The minimum direct gap and formation energy of 12 crystals that contain nitrogen were obtained from HSE06 calculations run in the unnamed plane-wave code, and the results are tabulated here.

```
crystal,structure,minimum direct gap (eV),formation energy (eV/atom)
HfCdN2,P3m1,2.2,-0.825
Ga3BP3N,Cm,0.3,-0.228
Mg3N2,R-3c,2.3,-0.725
Lu2TaN3O,Immm,1.2,-1.711
BeGeN2,I-42d,4.5,-0.680
Y3Si5N9O,Pbcm,4.3,-1.659
Au3N,ReO3 type,1.8,0.868
CdGeN2,Pna2_1,2.3,0.000
MgHfN2,I4_1/amd,1.8,-1.535
AlGa4P4N,R3m,0.9,-0.452
MgCN2,P6_3/mmc,5.4,-0.642
Lu3Si5N9O,Pbcm,4.5,-1.629
```

In this set of crystals, the minimum direct gap gave no clear indication of the formation energy. Of the crystals in the table, Au3N had the highest formation energy, at 0.868 eV/atom, and Lu2TaN3O the lowest, at -1.711 eV/atom. Of the crystals in the table, 3 contain oxygen. Their formation energy averaged -1.666 eV/atom, whereas the others averaged -0.469 eV/atom.